## Results for crystals that contain nitrogen: minimum direct gap, static permittivity, maximum zone-centre phonon frequency without LO shift and mean nearest-neighbour distance

This table covers 9 crystals that contain nitrogen. The minimum direct gap, static permittivity, maximum zone-centre phonon frequency without LO shift and mean nearest-neighbour distance shown for each were computed with r2SCAN+D4, and the runs were done in the unnamed plane-wave code.

| crystal | structure | minimum direct gap (eV) | static relative permittivity | max. phonon at Γ, no LO shift (cm⁻¹) | mean nearest-neighbour distance (Å) |
|---|---|---|---|---|---|
| Li3N | P6/mmm | 1.7 | 9.82 | 691 | 2.001 |
| AlN | P6_3/mmc | 4.1 | 18.57 | 711 | 1.897 |
| SiC2N4 | Pn-3m | 4.8 | 4.45 | 2466 | 1.267 |
| LiH2N | I-4 | 4.1 | 6.18 | 3511 | 1.281 |
| Al4CN2O | I-42m | 3.0 | 9.10 | 844 | 1.902 |
| Si3N4 | P31c | 5.4 | 7.68 | 1044 | 1.724 |
| Ga4CN2O | I-42m | 2.1 | 11.24 | 789 | 1.946 |
| HgH4C3NF2 | P-1 | 2.8 | 6.29 | 3217 | 1.430 |
| AlN | wurtzite | 4.9 | 8.11 | 746 | 1.883 |

If you sort the crystals by mean nearest-neighbour distance, the static permittivity mostly increases along with it, though a few crystals break the pattern. Compare Li3N and AlN (P6_3/mmc). The mean nearest-neighbour distance is larger for Li3N (2.001 Å against 1.897 Å), but the static permittivity of Li3N is lower (9.82 against 18.57), contrary to the trend. Crystals that contain aluminium, 3 in this table, average 11.93 in static permittivity, while the others average 7.61. The mean nearest-neighbour distance of AlN (P6_3/mmc) (1.897 Å) is close to that of Al4CN2O (1.902 Å), yet their static permittivity differs clearly, at 18.57 and 9.10. In this table, AlN (P6_3/mmc) has the highest static permittivity, at 18.57, and SiC2N4 the lowest, at 4.45.